This table collects calculated values of minimum direct gap and lattice thermal conductivity at 300 K for 13 crystals that contain zinc. The calculations used r2SCAN as implemented in the unnamed plane-wave code.

```
crystal           structure  minimum direct gap (eV)  lattice thermal conductivity at 300 K (W/(m K))
KZnF3      cubic perovskite                      6.6                                              3.3
ZnCdTe2                P3m1                      1.2                                              4.1
ZnCdTeSe               Pmm2                      1.0                                              5.9
Zn3CdSe4               Pmm2                      1.5                                              7.8
ZnCd2S3                P3m1                      1.7                                              8.2
Zn2TeS                  R3m                      0.8                                             10.1
Zn3TeS2                P3m1                      0.8                                             10.6
ZnCd3S4               P-43m                      1.7                                             11.0
Zn2SnO4                Imma                      1.6                                             13.1
MgZn2S3              Cmc2_1                      3.1                                             15.1
Zn3CdS4               P-43m                      2.3                                             15.1
Zn2GaCuS4             I-42m                      1.7                                             15.7
ZnGeAs2               I-42d                      0.6                                             19.8
```

The minimum direct gap and the lattice thermal conductivity at 300 K show no clear relation in this table. Among these crystals, ZnGeAs2 reaches the highest lattice thermal conductivity at 300 K. The crystal with the lowest lattice thermal conductivity at 300 K is KZnF3. Of the crystals in the table, 4 contain tellurium. Their lattice thermal conductivity at 300 K averages 7.7 W/(m K), against 12.1 W/(m K) for the others.